Here we look at 16 point defects in crystals that contain oxygen. Their maximum atomic spin moment and maximum gap near the Fermi level were calculated with r2SCANh, using the unnamed code, and are given in the table. All crystal structures come from an earlier relaxation with PBE.

\begin{tabular}{lrrrr}
\hline
crystal & crystal structure & defect & max. spin moment of an atom (μB) & max. gap near the Fermi level (eV) \\
\hline
Mg2SiO4 & spinel & Ag-doped, cell of 56 atoms & 0.41 & 4.2 \\
SrWO4 & I4\_1/amd & 25\% V & 0.26 & 3.9 \\
TiO2 & Fd-3m & Ti vacancy, cell of 23 atoms & 0.80 & 3.2 \\
BaSr2MgGe2O8 & P-3m1 & P-doped, cell of 28 atoms & 0.33 & 2.9 \\
Al2O3 & C2/m & 8.33\% Ge & 0.18 & 2.8 \\
La2Ti2O7 & Fd-3m & Ce-doped, cell of 44 atoms & 0.91 & 2.8 \\
Zn2Al3InO8 & Cm & Al vacancy (site 2 of 3), cell of 27 atoms & 0.58 & 2.7 \\
Sc2O3 & R-3c & N-doped, cell of 40 atoms & 0.67 & 2.5 \\
BaTiO3 & P4mm & Ba vacancy, cell of 39 atoms & 0.16 & 2.3 \\
ZrHfTi2O8 & I-4 & Ti vacancy (site 1 of 2), cell of 23 atoms & 0.75 & 2.1 \\
MgZnO2 & P3m1 & Ag-doped, cell of 36 atoms & 0.28 & 2.1 \\
GaBiO3 & R3c & 16.7\% N & 0.52 & 2.0 \\
Sc2TaNbO8 & P2 & Cu interstitial, cell of 25 atoms & 0.20 & 1.9 \\
Li2MgMn3O8 & R-3m & Li-on-Mn antisite, cell of 28 atoms & 2.64 & 1.1 \\
NaNbO3 & R3c & N-doped, cell of 30 atoms & 0.61 & 1.0 \\
WMoO6 & P4mm & N-doped, cell of 32 atoms & 0.54 & 0.5 \\
\hline
\end{tabular}

We looked for a link between the maximum atomic spin moment and the maximum gap near the Fermi level, but in this table there is no clear one. Ag-doped Mg2SiO4 comes out with the largest maximum gap near the Fermi level in the table, 4.2 eV, while N-doped WMoO6 has the smallest, 0.5 eV.